Computed density and mean nearest-neighbour distance: crystals of space group R-3m that contain iridium

This page collects calculated density and mean nearest-neighbour distance for 13 crystals of space group R-3m that contain iridium. The calculations were carried out in the unnamed code at the PBEsol level. The mean atomic mass is derived from the formula of each crystal rather than calculated.

```
crystal     density (g/cm³)  mean nearest-neighbour distance (Å)  mean atomic mass (u)
CoNi2IrSi8            6.121                                 2.32                 49.43
CuIr                 16.415                                 2.61                127.88
V2Ir3Ru3             15.153                                 2.67                122.72
RhIr                 17.798                                 2.69                147.56
LaIr3                16.385                                 2.74                178.89
Y4Zn2CuIr             7.457                                 2.96                 92.77
Al4CoIr2              9.201                                 2.50                 78.76
Al4NiIr2Ru           10.452                                 2.53                 81.52
Sr2Ir3O8              8.107                                 2.07                 67.68
NiIr                 16.759                                 2.56                125.46
LiCoIrSi             10.825                                 2.36                 71.54
Co3IrW2              16.234                                 2.48                122.78
NiIrSi4               7.097                                 2.36                 60.54
```

A tendency can be seen for the mean atomic mass to be higher in crystals whose mean nearest-neighbour distance is larger. This does not hold for every pair. Y4Zn2CuIr has a larger mean nearest-neighbour distance than CuIr (2.96 Å against 2.61 Å), but a lower mean atomic mass (92.77 u against 127.88 u). The largest mean nearest-neighbour distance in the table is found for Y4Zn2CuIr (2.96 Å), the smallest for Sr2Ir3O8 (2.07 Å).